# Table of electron affinity, ionisation energy and minimum direct gap for films that contain germanium

I calculated electron affinity, ionisation energy and minimum direct gap for 7 films that contain germanium with PBE0@PBE, using GPAW. The results are collected in the table below. The geometries had been relaxed with PBE before I ran these calculations.

\begin{tabular}{lrrrrr}
\hline
crystal & crystal structure & film & electron affinity (eV) & ionisation energy (eV) & minimum direct gap (eV) \\
\hline
CsGeBr3(11-20) & R3m & 12.0 Å & 2.8 & 6.5 & 3.711 \\
SiGe(10-10) & wurtzite & 10.3 Å, H-capped & 3.0 & 5.1 & 2.072 \\
GeSnO4(100) & P-42\_1m & 9.3 Å & 6.0 & 9.7 & 3.732 \\
HfGeO4(001) & I4\_1/a & 5.3 Å & 3.2 & 9.1 & 6.154 \\
Ge3SeO5(001) & – & 11 Å, Se at the surface & 4.4 & 7.5 & 3.145 \\
ZrGeO4(001) & I4\_1/a & 8.0 Å & 2.9 & 9.2 & 6.364 \\
HfGeTe4(110) & Cmc2\_1 & 3.8 Å & 3.1 & 5.8 & 2.806 \\
\hline
\end{tabular}

On the whole, a larger minimum direct gap goes with a higher ionisation energy in this table. An exception is CsGeBr3(11-20): its minimum direct gap (3.711 eV) is larger than that of Ge3SeO5(001) (3.145 eV), yet its ionisation energy (6.5 eV) is lower than that of Ge3SeO5(001) (7.5 eV). I obtain almost equal minimum direct gaps for CsGeBr3(11-20) and GeSnO4(100), 3.711 eV and 3.732 eV, yet an ionisation energy of 6.5 eV for CsGeBr3(11-20) and 9.7 eV for GeSnO4(100). For the 4 crystals that contain oxygen, the minimum direct gap averages 4.849 eV. For all other crystals in the table it averages 2.863 eV.